**Point defects in crystals that contain carbon and their distance to the site's neighbours and change in volume per atom**

The table we put together listed the distance to the site's neighbours and change in volume per atom of 11 point defects in crystals that contain carbon, all calculated with SevenNet-l3i5 in SevenNet.

```
crystal     crystal structure                      defect  mean distance to neighbours (Å)  change in volume (%)
Si5SnC6                  P3m1   N-doped, cell of 36 atoms                             1.94                −0.501
SiC                       R3m   N-doped, cell of 40 atoms                             1.91                −0.292
Hf3CN2                   C2/c   O-doped, cell of 36 atoms                             2.35                 0.235
Ge2SnC3                    Cc   B-doped, cell of 36 atoms                             2.16                 0.662
Ta3Nb2C5                 C2/m                    11.1% Hf                             2.27                 0.726
Ti2Nb2CN3              I4/mmm   O-doped, cell of 32 atoms                             2.32                 0.821
ZrC                  P6_3/mmc   B-doped, cell of 32 atoms                             2.35                 0.941
TiTa3C4                 Pm-3m  Cl-doped, cell of 32 atoms                             2.40                 1.773
Zr3CN                     R3c   S-doped, cell of 30 atoms                             2.52                 2.179
Mg2C3                    Pnnm  Sb-doped, cell of 30 atoms                             2.47                 2.307
Ta3Nb3B4C2              P-3m1  Cl-doped, cell of 36 atoms                             2.52                 2.375
```

When we lined up distance to the site's neighbours against change in volume per atom, the crystals with a larger distance to the site's neighbours mostly had a larger change in volume per atom too, though not in every case. One exception was O-doped Hf3CN2 against Ta3Nb2C5 with 11.1% Hf. O-doped Hf3CN2 had the larger distance to the site's neighbours (2.35 Å against 2.27 Å), yet its change in volume per atom was smaller, 0.235 % against 0.726 %.